Band gap, volume per atom and elastic constant C33 computed for crystals of three elements

For 8 crystals of three elements, the table reports the band gap, volume per atom and elastic constant C33, computed at the WC level in GPAW 26.7.0.

```
crystal          band gap (eV)  volume per atom (Å³)  C33 (GPa)
InAlSb2 (P-4m2)          0.528                  31.5      70.07
GaAlSb2 (P-4m2)          0.420                  28.8      81.37
Al2SbAs (P-4m2)          0.643                  25.9      92.45
LaAlGa (P-6m2)           0.000                  24.0      83.20
Ga5As4P (I-4)            0.584                  22.5     114.28
Al3As2P (P3m1)           1.258                  22.1     149.35
Al3AsP2 (P3m1)           1.218                  21.3     158.00
Cu2CN2 (I4/mmm)          0.315                  12.0     230.36
```

Cu2CN2 shows the highest elastic constant C33 in the set, 230.36 GPa, while InAlSb2 shows the lowest, 70.07 GPa. A larger volume per atom goes, for most of the crystals, with a lower elastic constant C33. Al2SbAs and LaAlGa run against the tendency: with a volume per atom of 25.9 Å³ against 24.0 Å³, Al2SbAs has the larger volume per atom, whereas its elastic constant C33, 92.45 GPa against 83.20 GPa, is higher. For the 3 crystals that contain antimony, the elastic constant C33 averages 81.30 GPa. The other crystals average 147.04 GPa. Measured band gaps are usually larger than those obtained with WC.